### Computed elastic constant C11 and bulk modulus for crystals that contain silicon

Using UPET at the PET-OMat-S level, the elastic constant C11 and bulk modulus were worked out for 15 crystals that contain silicon, as the table shows.

```
crystal      structure  C11 (GPa)  bulk modulus (GPa)
YTi2Si2          P-3m1     102.58                79.2
Mg3AlSi8          R-3m     127.65                62.0
Ba2Pd4Si3P        P4mm     135.50                76.7
Co2PtRuSi8         R3m     203.57               150.1
Mg2SiSnN4          I-4     216.03               140.6
Ti3Ni3SiGe2      P-62m     246.81               158.0
NbAlSiC          P-3m1     252.48               132.4
VCoNiSi3           R3m     258.09               160.3
HfTaSiC            R3m     259.31               176.9
Mn3Fe3Si2        P-6m2     278.08               165.1
Al2Ni7Si2        P-6m2     286.66               170.8
Ta6Si2Ge         P-62m     313.74               198.5
NbWSi2C4          P3m1     325.15               202.0
VSi2            P6_422     345.94               172.3
Si2SnC3          I-4m2     387.41               174.0
```

At one end of the range was NbWSi2C4, with a bulk modulus of 202.0 GPa. At the other was Mg3AlSi8, with 62.0 GPa. Broadly, the crystals with the higher bulk moduli were also those with the higher elastic constants C11. One exception was Co2PtRuSi8 compared with NbAlSiC. Its bulk modulus was higher, at 150.1 GPa versus 132.4 GPa, but its elastic constant C11, at 203.57 GPa, was lower than the 252.48 GPa of NbAlSiC. Although the bulk modulus of HfTaSiC (176.9 GPa) was close to that of Si2SnC3 (174.0 GPa), their elastic constants C11 differed markedly, at 259.31 GPa and 387.41 GPa.